The table lists the elastic constant C33, effective electron mass and static permittivity of 10 crystals of space group P-3m1, calculated with PBEsol in Quantum ESPRESSO.

| crystal | C33 (GPa) | electron mass (mₑ) | static relative permittivity |
|---|---|---|---|
| Al2GaN3 | 616.61 | 0.355 | 26 |
| Rb3BrCl2 | 21.78 | 0.398 | 5 |
| SrCa2Se3 | 83.64 | 0.371 | 12 |
| CaMg2Sb2 | 69.52 | 0.295 | 17 |
| Y2InN3 | 311.92 | 0.416 | 43 |
| Li2ZrN2 | 204.83 | 0.706 | 34 |
| CsKBr2 | 27.27 | 0.369 | 6 |
| Sc2Al3InN6 | 497.38 | 0.458 | 30 |
| SrCa2Te3 | 62.32 | 0.328 | 12 |
| Sc2Ga3InN6 | 425.21 | 0.355 | 44 |

Of the crystals in the table, Al2GaN3 had the highest elastic constant C33 (616.61 GPa) and Rb3BrCl2 the lowest elastic constant C33 (21.78 GPa). When the crystals were compared pairwise, the one with the higher elastic constant C33 usually also had the higher static permittivity.

An exception was Al2GaN3, whose elastic constant C33 of 616.61 GPa exceeded the 311.92 GPa of Y2InN3, while its static permittivity of 26 was lower than the 43 of Y2InN3. Grouping the crystals showed that the 5 that contain nitrogen had an average elastic constant C33 of 411.19 GPa, while the remaining ones had an average of 52.91 GPa.